# Calculated values: static permittivity and density of crystals that contain gallium

Calculations with r2SCAN in the unnamed code supplied the static permittivity and density of the 11 crystals that contain gallium shown in the table.

\begin{tabular}{lrrr}
\hline
crystal & structure & static relative permittivity & density (g/cm³) \\
\hline
GaN & rock salt & 52 & 7.41 \\
TaNbGa2O8 & P2 & 23 & 7.06 \\
Sc2GaN3 & Cmc2\_1 & 21 & 4.41 \\
YScAlGaN4 & Pm & 12 & 4.48 \\
AlGaO3 & R3c & 12 & 5.32 \\
VGa3O7 & R3m & 10 & 4.73 \\
AlGa5N6 & R3 & 10 & 5.67 \\
Ga2S3 & Cc & 9 & 3.56 \\
MgGa2Se4 & I-4 & 9 & 4.44 \\
GaAl3N4 & P-43m & 8 & 4.03 \\
MgZnGaAgS4 & I-4 & 8 & 3.86 \\
\hline
\end{tabular}

Crystals with a higher density generally have a higher static permittivity as well. Take AlGa5N6 and Sc2GaN3. The density of AlGa5N6 is higher, 5.67 g/cm³ against 4.41 g/cm³, but its static permittivity, 10, is lower than that of Sc2GaN3, 21. Another counterexample is GaAl3N4, whose density is higher than that of Ga2S3 (4.03 g/cm³ against 3.56 g/cm³), while its static permittivity, at 8, is lower than the 9 of Ga2S3.